The values in the table are the band gap, transverse speed of sound and lattice parameter a of 9 crystals with the wurtzite structure, each calculated with rev-vdW-DF2 in VASP 6.6.1.

```
crystal,band gap (eV),transverse speed of sound (km/s),a (Å)
CdO,0.000,1.6,3.66
InN,0.000,2.8,3.56
CdSe,0.425,1.6,4.35
CdTe,0.534,1.5,4.63
ZnO,0.748,2.7,3.26
AlSb,0.973,2.6,4.37
BP,1.033,7.4,3.19
SiC,2.285,7.6,3.09
AlN,4.188,6.2,3.12
```

Averaged over the 3 crystals that contain cadmium, the band gap came to 0.320 eV. For the others it was 1.538 eV. Crystals with a higher transverse speed of sound mostly had a larger band gap as well. A counterexample came from InN and CdTe: with 2.8 km/s the transverse speed of sound of InN was higher than the 1.5 km/s of CdTe, but its band gap of 0.000 eV was smaller than 0.534 eV.